### Results for films that contain sulfur: ionisation energy and band gap

In the table that follows, 8 films that contain sulfur are listed together with their ionisation energy and band gap. These values were not measured but calculated, with PBEsol+D3(BJ) in VASP. The crystal structures had been relaxed beforehand with PBE.

```
crystal,crystal structure,film,ionisation energy (eV),band gap (eV)
CdZnS2(11-20),R3m,4.0 Å,6.132,2.360
Mg6Te2SeS3(10-10),P31m,19.2 Å,5.894,2.249
Cd2SeS(11-20),P3m1,4.3 Å,6.061,2.232
ZnS(10-10),wurtzite,10.0 Å,6.021,2.158
Ga2SeS2(100),Imm2,5.6 Å,5.936,1.659
Zn2SeS(10-10),P6_3mc,10.3 Å,5.609,1.517
Al2CS(11-20),R3m,6.9 Å,4.881,1.071
K2Ge2CS(11-20),P3m1,7.0 Å,1.605,0.330
```

Among the crystals of the table, CdZnS2(11-20) had the highest ionisation energy, at 6.132 eV, and K2Ge2CS(11-20) the lowest, at 1.605 eV. Where the band gap was larger, the ionisation energy was mostly higher too. This did not hold for Mg6Te2SeS3(10-10) and ZnS(10-10). The band gap of Mg6Te2SeS3(10-10) was larger (2.249 eV against 2.158 eV), while its ionisation energy was lower (5.894 eV against 6.021 eV).